## Results for crystals of space group P-4m2: mean nearest-neighbour distance and maximum zone-centre phonon frequency without LO shift

Below are the mean nearest-neighbour distance and maximum zone-centre phonon frequency without LO shift of 12 crystals of space group P-4m2. All values come from calculations with SevenNet-l3i5 in SevenNet.

```
crystal     mean nearest-neighbour distance (Å)  max. phonon at Γ, no LO shift (cm⁻¹)
Fe3Ni3Pt2                                  2.58                                   217
MnFeNi3Pd3                                 2.58                                   277
MnFeNi3Pt3                                 2.56                                   269
MnFeCo3Ni3                                 2.47                                   271
SiGe3                                      2.44                                   339
Si3Ge                                      2.38                                   441
In2O3                                      2.22                                   566
LuTaO4                                     2.09                                   676
GaSbN2                                     2.06                                   559
NbVO4                                      2.02                                   602
ZrHfGe2O8                                  1.96                                   718
NbAlO4                                     1.92                                   671
```

With 718 cm⁻¹, the maximum zone-centre phonon frequency without LO shift of ZrHfGe2O8 is the highest in the table. The maximum zone-centre phonon frequency without LO shift of Fe3Ni3Pt2, 217 cm⁻¹, is the lowest. There is a general trend in the table. When the mean nearest-neighbour distance is larger, the maximum zone-centre phonon frequency without LO shift is in most cases lower. Not every pair follows the tendency. LuTaO4 has the larger mean nearest-neighbour distance (2.09 Å, compared with 2.02 Å for NbVO4), yet its maximum zone-centre phonon frequency without LO shift is higher (676 cm⁻¹, compared with 602 cm⁻¹). A mean maximum zone-centre phonon frequency without LO shift of 258 cm⁻¹ is found for the 4 crystals that contain iron, against 572 cm⁻¹ for the remaining ones.